The density, volume per atom and formation energy of crystals that contain selenium

We look at the density, volume per atom and formation energy of 8 crystals that contain selenium. The numbers are calculated, not measured. The method is PBE+D3(BJ), and the program is VASP. Note the difference in origin: the mean atomic mass is set by the formula, while the other values are calculated.

<table>
<tr><th>crystal</th><th>structure</th><th>density (g/cm³)</th><th>volume per atom (Å³)</th><th>formation energy (eV/atom)</th><th>mean atomic mass (u)</th></tr>
<tr><td>Ti2SeS3</td><td>Cm</td><td>3.98</td><td>18.82</td><td>−1.201</td><td>45.15</td></tr>
<tr><td>Nb2Mo2Se3S5</td><td>P3m1</td><td>5.69</td><td>18.86</td><td>−0.941</td><td>64.58</td></tr>
<tr><td>NbSeS</td><td>Cm</td><td>5.64</td><td>20.01</td><td>−1.005</td><td>67.98</td></tr>
<tr><td>CuSbSe2</td><td>Pnma</td><td>6.17</td><td>23.11</td><td>−0.179</td><td>85.81</td></tr>
<tr><td>TaW2SnSe3S5</td><td>P3m1</td><td>7.45</td><td>19.78</td><td>−0.623</td><td>88.71</td></tr>
<tr><td>Sn4TeSe6S</td><td>Cm</td><td>5.94</td><td>25.84</td><td>−0.338</td><td>92.36</td></tr>
<tr><td>WMo2SnSe8</td><td>P-6m2</td><td>7.44</td><td>20.95</td><td>−0.434</td><td>93.85</td></tr>
<tr><td>ReMoSe4</td><td>P2_1/m</td><td>8.26</td><td>20.05</td><td>−0.418</td><td>99.67</td></tr>
</table>

ReMoSe4 has the highest density here, 8.26 g/cm³. Ti2SeS3 has the lowest, 3.98 g/cm³. Crystals with a higher mean atomic mass mostly have a higher density as well. This is a tendency, not a strict rule. NbSeS and Nb2Mo2Se3S5 do not fit the tendency. NbSeS has a higher mean atomic mass (67.98 u, against 64.58 u for Nb2Mo2Se3S5). Its density is lower all the same (5.64 g/cm³, against 5.69 g/cm³).